Table of maximum zone-centre phonon frequency without LO shift, minimum direct gap and volume per atom: crystals of space group P6_3/mmc

This table covers 8 crystals of space group P6_3/mmc. Their maximum zone-centre phonon frequency without LO shift, minimum direct gap and volume per atom come from PBE calculations run in SIESTA 5.4.2.

```
crystal	max. phonon at Γ, no LO shift (cm⁻¹)	minimum direct gap (eV)	volume per atom (Å³)
NaLiS	447.4	3.028	18.132
CuScO2	715.8	2.457	13.042
CsLiS	347.1	2.355	28.453
ScN	499.8	1.146	13.580
KNbSe2	298.3	1.114	23.385
Si	505.8	0.962	20.692
InCuO2	673.9	0.506	14.489
Na3P	236.8	0.430	23.862
```

Of all entries, CuScO2 reaches the highest maximum zone-centre phonon frequency without LO shift (715.8 cm⁻¹) and Na3P the lowest (236.8 cm⁻¹). Crystals with a higher maximum zone-centre phonon frequency without LO shift mostly have a smaller volume per atom. CsLiS and KNbSe2 run against this tendency: CsLiS has the higher maximum zone-centre phonon frequency without LO shift (347.1 cm⁻¹ against 298.3 cm⁻¹), yet its volume per atom is larger, 28.453 Å³ against 23.385 Å³. For ScN, the maximum zone-centre phonon frequency without LO shift is 499.8 cm⁻¹ and the volume per atom 13.580 Å³. For Si, these are 505.8 cm⁻¹ and 20.692 Å³, close in the first but not in the second.